**A look at static permittivity and formation energy in crystals of four elements**

Collected below are 15 crystals of four elements and their static permittivity and formation energy, each value the result of an LDA calculation in VASP.

| crystal | structure | static relative permittivity | formation energy (eV/atom) |
|---|---|---|---|
| Sr2ZrPdO6 | Fm-3m | 29 | −2.800 |
| Sr2TiSnO6 | Fm-3m | 46 | −3.101 |
| Li2HfMoO6 | R-3 | 74 | −2.863 |
| CaMgFeH6 | F-43m | 15 | −0.616 |
| Ba2ZrPbO6 | P4/mmm | 41 | −2.885 |
| HfSi4GeN8 | R3m | 20 | −1.147 |
| ScGaCu2O4 | P-3m1 | 12 | −2.132 |
| Zr2GeSnO8 | Immm | 20 | −2.888 |
| SrZr2PbO6 | Pmm2 | 60 | −3.250 |
| ScAlCu2O4 | P-3m1 | 11 | −2.483 |
| Sc2Al3GaN6 | P3m1 | 31 | −1.582 |
| Mg3CdSe3S | R3m | 8 | −1.120 |
| TaAlSi2O8 | I-4m2 | 55 | −3.163 |
| La2LuAlO6 | R-3 | 32 | −3.774 |
| ScAlBi2O6 | R3 | 45 | −2.615 |

By and large, the higher the static permittivity, the lower the formation energy. Li2HfMoO6 and La2LuAlO6 go against this tendency. Li2HfMoO6 has the higher static permittivity (74 against 32), yet its formation energy is higher than that of La2LuAlO6: −2.863 eV/atom compared with −3.774 eV/atom. Also at odds with the tendency are ScAlBi2O6 and Zr2GeSnO8. Of the two, ScAlBi2O6 has the higher static permittivity, at 45 against 20 for Zr2GeSnO8, and yet its formation energy of −2.615 eV/atom is higher than the −2.888 eV/atom of Zr2GeSnO8. Looking at static permittivity alone, Li2HfMoO6 leads with 74, and Mg3CdSe3S trails with 8.